## Calculated band gaps of crystals of space group P3m1 that contain sulfur

I run PBEsol calculations in FLEUR MaX-R8.1 for 10 crystals of space group P3m1 that contain sulfur, and the table shows the resulting band gaps. The mean atomic mass is taken from the formula, not from the calculations.

| crystal | mean atomic mass (u) | band gap (eV) |
|---|---|---|
| MgZn2S3 | 42 | 2.227 |
| MgCdS2 | 50 | 1.893 |
| MgZn2CdS4 | 49 | 1.775 |
| Zn2CdS3 | 57 | 1.414 |
| BeCdSeS | 58 | 1.006 |
| BeSnSeS | 60 | 0.951 |
| Mg2HgSeS2 | 65 | 0.636 |
| AuBiS2 | 118 | 0.000 |
| Hg6TeSeS4 | 128 | 0.000 |
| Cd3HgTe2SeS | 113 | 0.000 |

Crystals with a larger band gap mostly have a lower mean atomic mass, though not without exception. Compare MgCdS2 with MgZn2CdS4. The band gap is 1.893 eV for MgCdS2 and 1.775 eV for MgZn2CdS4. The mean atomic mass is 50 u and 49 u. So MgCdS2 has the larger band gap and yet the higher mean atomic mass.

Keep in mind that calculations like these say nothing about whether each crystal can be made. Some exist only on paper.